### Calculated values of electron affinity, ionisation energy and minimum direct gap for films with (110) faces that contain nitrogen

Using PBEsol in GPAW, we calculate the electron affinity, ionisation energy and minimum direct gap for each of 19 films with (110) faces that contain nitrogen. The table shows the values.

| crystal | crystal structure | film | electron affinity (eV) | ionisation energy (eV) | minimum direct gap (eV) |
|---|---|---|---|---|---|
| InN(110) | zinc blende | 10.6 Å | 4.9 | 5.29 | 0.467 |
| Ge2N2O(110) | Cmc2_1 | 14.8 Å | 4.6 | 6.64 | 2.169 |
| Al5P3N2(110) | – | 10 Å, N at the surface | 4.5 | 4.80 | 0.347 |
| TaNO(110) | C2/m | 11.1 Å | 4.4 | 6.49 | 2.231 |
| BN(110) | zinc blende | 5.1 Å | 4.1 | 6.51 | 3.229 |
| Mg2BeSi3N6(110) | – | 10 Å, Be at the surface | 3.6 | 6.32 | 2.845 |
| Mg2HgSi3N6(110) | – | 10 Å, Hg at the surface | 3.5 | 5.65 | 2.349 |
| NaNO2(110) | Imm2 | 11.9 Å | 3.2 | 5.65 | 2.478 |
| Si2N2O(110) | – | 9 Å, N at the surface | 3.1 | 6.74 | 3.867 |
| ScN(110) | – | 10 Å, Sc at the surface | 3.0 | 3.38 | 0.721 |
| Sc2InN3(110) | I4/mmm | 4.5 Å | 3.0 | 4.06 | 1.036 |
| MgSiN2(110) | I-42d | 4.9 Å | 3.0 | 5.04 | 2.266 |
| CdCN2(110) | I-42d | 3.4 Å | 2.9 | 5.47 | 3.163 |
| Ti2N2O(110) | Cmc2_1 | 20.5 Å | 2.6 | 4.66 | 2.122 |
| Y2ScInN4(110) | P4mm | 9.5 Å | 2.4 | 3.53 | 1.089 |
| ScAlN2(110) | P4/mmm | 6.4 Å | 2.3 | 3.64 | 1.291 |
| Ca3BN3(110) | P4/mmm | 5.0 Å | 2.0 | 2.91 | 0.925 |
| YN(110) | rock salt | 3.4 Å | 1.9 | 2.71 | 0.848 |
| YAl2N3(110) | Cmc2_1 | 5.0 Å | 1.7 | 3.51 | 1.763 |

YAl2N3(110) gives the smallest electron affinity we find in this table, 1.7 eV, while InN(110) gives the largest electron affinity, 4.9 eV. We see ionisation energy and electron affinity move together in most rows: a crystal with a higher ionisation energy usually has a larger electron affinity. The tendency does not hold for Si2N2O(110) and InN(110). Although Si2N2O(110) has the higher ionisation energy of the two, 6.74 eV against 5.29 eV, its electron affinity of 3.1 eV is smaller than the 4.9 eV of InN(110). The mean electron affinity comes to 2.0 eV for the 3 crystals that contain yttrium and to 3.4 eV for the others. We find nearly the same ionisation energy for Ge2N2O(110) and Si2N2O(110), 6.64 eV and 6.74 eV, while their values of electron affinity, 4.6 eV and 3.1 eV, differ clearly.